We calculated the band gaps for 12 crystals that contain arsenic, using revPBE+D3(BJ) in Quantum ESPRESSO, and collected the results in the table that follows. The starting point is a set of structures relaxed with PBEsol, a different method from the one behind these results. The mean atomic mass column is different from the others, since it comes straight from the formula rather than from any calculation. Some of these crystals exist only on paper, and calculations of this kind don't show whether all of them can be made.

```json
[
  {"crystal": "Li2MgPbAsPO8", "structure": "P3", "mean atomic mass (u)": 34.23, "band gap (eV)": 4.5},
  {"crystal": "Al2AsP", "structure": "Pmn2_1", "mean atomic mass (u)": 39.96, "band gap (eV)": 1.7},
  {"crystal": "Al2GaAs3", "structure": "Imm2", "mean atomic mass (u)": 58.08, "band gap (eV)": 1.5},
  {"crystal": "Al4AsP3", "structure": "R3m", "mean atomic mass (u)": 34.47, "band gap (eV)": 1.4},
  {"crystal": "Ga5As3P2", "structure": "R3m", "mean atomic mass (u)": 63.53, "band gap (eV)": 1.0},
  {"crystal": "AlGa2As3", "structure": "I-4m2", "mean atomic mass (u)": 65.20, "band gap (eV)": 0.9},
  {"crystal": "Al5In3Sb4As2P2", "structure": "Cm", "mean atomic mass (u)": 73.64, "band gap (eV)": 0.5},
  {"crystal": "In2AsP", "structure": "Pmn2_1", "mean atomic mass (u)": 83.88, "band gap (eV)": 0.2},
  {"crystal": "In4AsN3", "structure": "P-43m", "mean atomic mass (u)": 72.03, "band gap (eV)": 0.0},
  {"crystal": "Al5GaAs3N3", "structure": "P3m1", "mean atomic mass (u)": 39.28, "band gap (eV)": 0.0},
  {"crystal": "Ga2InSbAs2", "structure": "Imm2", "mean atomic mass (u)": 87.64, "band gap (eV)": 0.0},
  {"crystal": "In4Sb3As", "structure": "P-43m", "mean atomic mass (u)": 112.44, "band gap (eV)": 0.0}
]
```

On the whole, the higher the mean atomic mass, the smaller the band gap, as a rule rather than without fail. An exception is AlGa2As3: its mean atomic mass is higher than that of Al5GaAs3N3 (65.20 u against 39.28 u), yet its band gap is larger (0.9 eV against 0.0 eV). The mean band gap is 0.1 eV for the 5 crystals that contain indium and 1.6 eV for all the rest.